# Summary of work function and mean nearest-neighbour distance in single layers

Below are 7 single layers with their work function and mean nearest-neighbour distance, all computed at the r2SCAN+D3(BJ) level using GPAW 26.7.0.

| crystal | work function (eV) | mean nearest-neighbour distance (Å) |
|---|---|---|
| MoSe2 | 5.34 | 2.534 |
| ZrSiTe | 4.85 | 2.775 |
| GaSb | 4.44 | 2.751 |
| CuTe | 4.68 | 2.585 |
| IrO2 | 6.55 | 2.005 |
| Ti2PTe2 | 5.02 | 2.592 |
| Ge2P2Te | 5.06 | 2.419 |

Of all entries, IrO2 has the largest work function, at 6.55 eV, and GaSb the smallest, at 4.44 eV. Crystals with a larger work function tend to have a smaller mean nearest-neighbour distance. Compare MoSe2 and Ge2P2Te: MoSe2 has the larger work function, 5.34 eV against 5.06 eV, yet its mean nearest-neighbour distance of 2.534 Å is larger than the 2.419 Å found for Ge2P2Te.